The table lists the defect formation energy and maximum shift of a host atom of 10 point defects in crystals that contain zirconium, which we calculate with MACE-MPA-0+D3(BJ) in MACE 0.3.16.

```
crystal	crystal structure	defect	defect formation energy (eV)	max. shift of a host atom (Å)
ZrNCl	R-3m	H interstitial, cell of 25 atoms	1.076	0.089
ZrTiO4	I4_1/a	Zr vacancy, cell of 23 atoms	15.700	0.511
ZrSn3Se5S3	Pm	Zr interstitial, cell of 25 atoms	-2.826	0.321
ZrPdSn	half-Heusler	Pd interstitial, cell of 25 atoms	-0.301	0.071
Ba2ZrSnO6	Fm-3m	O vacancy, cell of 39 atoms	4.946	0.256
ZrHfO4	Cmmm	Zr vacancy, cell of 23 atoms	16.312	0.158
ZrHfSe2S2	P3m1	Se vacancy (next to 3 Zr), cell of 23 atoms	2.743	0.116
ZrSO	P4/nmm	Zr vacancy, cell of 23 atoms	7.322	0.161
ZrSnSe2S2	P3m1	Zr vacancy, cell of 23 atoms	6.360	1.156
ZrHfS4	P-3m1	O interstitial, cell of 25 atoms	-1.548	0.936
```

Knowing the maximum shift of a host atom of a crystal here says little about its defect formation energy. With 1.156 Å, the Zr vacancy in ZrSnSe2S2 tops the table in maximum shift of a host atom, and the Pd interstitial in ZrPdSn comes last with 0.071 Å. The Zr vacancy in ZrHfO4 and the Zr vacancy in ZrSO have nearly the same maximum shift of a host atom (0.158 Å and 0.161 Å), but their defect formation energy differs clearly (16.312 eV against 7.322 eV).

The energies given here are for neutral defects, with the pure elements as the source and sink of atoms.